### Calculated volume per atom and elastic constant C11 for crystals of three elements

Below are the volume per atom and elastic constant C11 for 9 crystals of three elements. All values were calculated with SevenNet-0 using SevenNet.

| crystal | volume per atom (Å³) | C11 (GPa) |
|---|---|---|
| NiAs2O6 (P-31m) | 10.2 | 316.01 |
| AlInO3 (R32) | 10.9 | 305.87 |
| Fe3PdN (Pm-3m) | 11.5 | 352.99 |
| Fe3Co2Ni (P-3m1) | 11.6 | 163.58 |
| TiMnCo2 (Heusler) | 12.5 | 162.75 |
| Hf3Ge3N8 (R3) | 13.7 | 198.67 |
| Al5CuIr (P-6m2) | 15.1 | 153.49 |
| NaAuCl2 (P4/mmm) | 21.9 | 38.42 |
| AlAuSe2 (P6_3/mmc) | 24.0 | 69.29 |

- A higher elastic constant C11 mostly goes with a smaller volume per atom in this table.
- Compare Fe3PdN with NiAs2O6. The elastic constant C11 of Fe3PdN is higher (352.99 GPa against 316.01 GPa), while its volume per atom is larger (11.5 Å³ against 10.2 Å³).
- The volume per atom ranges from 10.2 Å³ for NiAs2O6 to 24.0 Å³ for AlAuSe2.